# Calculated volume per atom and density of crystals that contain aluminium

What follows is a table of volume per atom and density for 8 crystals that contain aluminium, computed with the unnamed plane-wave code at the PBE level. The mean atomic mass listed here follows from the formula and is therefore independent of the calculations.

\begin{tabular}{lrrr}
\hline
crystal & mean atomic mass (u) & volume per atom (Å³) & density (g/cm³) \\
\hline
Al2O5 (Pmmn) & 19.14 & 11.42 & 2.8 \\
Al2O (antifluorite) & 23.32 & 15.36 & 2.5 \\
TiAl5 (P2/m) & 30.46 & 16.45 & 3.1 \\
AlSe (P6/mmm) & 52.98 & 19.45 & 4.5 \\
AlCl2F (P6/mmm) & 29.22 & 20.59 & 2.4 \\
AlSi2Cl (P6/mmm) & 29.65 & 22.31 & 2.2 \\
ScAlTlAs3 (P-6m2) & 83.51 & 23.44 & 5.9 \\
Al3Te2 (R-3m) & 67.23 & 24.52 & 4.6 \\
\hline
\end{tabular}

The volume per atom is largest for Al3Te2, with 24.52 Å³, and smallest for Al2O5, with 11.42 Å³. Looking at the volume per atom and the mean atomic mass side by side, the two tend to increase together: a larger volume per atom mostly comes with a higher mean atomic mass. Set against TiAl5, AlCl2F breaks the pattern: with 20.59 Å³ its volume per atom is larger than the 16.45 Å³ of TiAl5, but with 29.22 u its mean atomic mass is lower than the 30.46 u of TiAl5. Another case of this kind involves AlSi2Cl and AlSe. With 22.31 Å³, the volume per atom of AlSi2Cl is larger than the 19.45 Å³ found for AlSe, and yet the mean atomic mass of AlSi2Cl (29.65 u) is lower than that of AlSe (52.98 u).